The table below lists the band gap, median optical transition energy and volume per atom of 19 crystals that contain zinc, calculated with r2SCAN in VASP.

| crystal | structure | band gap (eV) | median optical transition energy (eV) | volume per atom (Å³) |
|---|---|---|---|---|
| Mg4ZnSnO6 | P-3m1 | 0.48 | 2.324 | 10.318 |
| Zn2Cu4SiGeSe8 | Amm2 | 0.28 | 4.155 | 21.456 |
| ZnSnP2 | I-42d | 1.27 | 4.317 | 22.565 |
| ZnCuAgSiSe4 | I-4 | 0.71 | 4.869 | 22.610 |
| ZnCu2GeS4 | I-4 | 1.03 | 5.058 | 18.518 |
| Mg3ZnSe4 | P-43m | 2.81 | 6.516 | 25.315 |
| Zn3Be2TeS4 | R3m | 1.89 | 6.688 | 19.140 |
| Mg3ZnSe2S2 | Pm | 2.92 | 6.960 | 23.488 |
| Mg3ZnSe2S2 | Cmm2 | 3.01 | 6.991 | 23.497 |
| ZnCdC2N4 | R-3m | 2.68 | 7.412 | 11.938 |
| ZnO | zinc blende | 1.12 | 7.955 | 11.874 |
| Mg4ZnHgO6 | P-3m1 | 1.49 | 8.408 | 10.160 |
| ZnGa2In2CdO8 | Pm | 1.41 | 8.744 | 12.276 |
| MgZnGa2In2O8 | Pm | 2.15 | 9.501 | 11.691 |
| ZnGeO3 | R3c | 2.38 | 10.301 | 9.528 |
| ZnGeO3 | R-3 | 3.12 | 10.659 | 9.911 |
| Mg5ZnO6 | P-6m2 | 3.27 | 10.904 | 11.009 |
| Zn4SiGeO8 | I-4 | 2.93 | 10.932 | 11.742 |
| Zn2SiO4 | I-42d | 3.38 | 11.632 | 11.368 |

A higher median optical transition energy generally goes together with a larger band gap in this table. ZnGa2In2CdO8 and Mg3ZnSe4 run against this tendency. ZnGa2In2CdO8 has the higher median optical transition energy of the two (8.744 eV against 6.516 eV), yet its band gap is smaller (1.41 eV against 2.81 eV). The median optical transition energy ranges from 2.324 eV for Mg4ZnSnO6 to 11.632 eV for Zn2SiO4. The 3 crystals that contain copper have a mean median optical transition energy of 4.694 eV, the remaining ones a mean of 8.140 eV.